For 9 crystals of the CdI2 type, the lattice parameter a and density of states near the Fermi level were calculated with PBEsol, using SIESTA, and the results are collected in the following table.

```
crystal  a (Å)  DOS within 0.2 eV of the Fermi level (states/eV per atom)
Co2Ni     2.45                                                      0.936
Co2Pd     2.59                                                      0.823
Co2Pt     2.62                                                      0.814
Co2Cu     2.47                                                      0.762
V2C       2.87                                                      0.507
NiGe2     3.07                                                      0.361
MgAl2     2.96                                                      0.359
ZnAl2     2.79                                                      0.343
Ag2Au     2.89                                                      0.260
```

At the extremes of the table are NiGe2, whose lattice parameter a of 3.07 Å is the largest lattice parameter a listed, and Co2Ni, whose lattice parameter a of 2.45 Å is the smallest lattice parameter a. In general, the density of states near the Fermi level decreases as the lattice parameter a increases, although the correspondence is not strict. NiGe2 departs from this tendency. Its lattice parameter a is larger than that of ZnAl2 (3.07 Å against 2.79 Å), yet its density of states near the Fermi level is higher (0.361 states/eV per atom against 0.343 states/eV per atom). A mean lattice parameter a of 2.53 Å is found for the 4 crystals that contain cobalt, as against 2.92 Å for the rest of the table.